# Longitudinal speed of sound and elastic constant C33 of crystals of space group P3m1

Using UPET with PET-OMat-S+D3(BJ), the longitudinal speed of sound and elastic constant C33 were calculated for 9 crystals of space group P3m1. The table shows the results. Mean atomic masses come straight from the formula, not from the calculations.

| crystal | longitudinal speed of sound (km/s) | C33 (GPa) | mean atomic mass (u) |
|---|---|---|---|
| AlGaPN | 6.87 | 253.93 | 35.42 |
| MgZn2SeS2 | 5.02 | 115.04 | 49.69 |
| Al3In3As5P | 4.77 | 122.56 | 69.25 |
| Zn2TeS | 4.19 | 115.44 | 72.60 |
| Mg3Te2Se | 3.89 | 65.35 | 67.85 |
| Zn2TeSe | 3.88 | 107.78 | 84.33 |
| CdHgS2 | 3.56 | 88.48 | 94.28 |
| NaLi5Bi2 | 3.41 | 62.18 | 59.46 |
| ZnCd2Te2Se | 3.37 | 78.72 | 104.06 |

A higher longitudinal speed of sound mostly goes with a higher elastic constant C33 in this table. Mg3Te2Se goes against this tendency. Its longitudinal speed of sound is higher than that of CdHgS2 (3.89 km/s against 3.56 km/s), yet its elastic constant C33, 65.35 GPa, is lower than the 88.48 GPa of CdHgS2. AlGaPN has the highest elastic constant C33 in the table, 253.93 GPa, and NaLi5Bi2 the lowest, 62.18 GPa.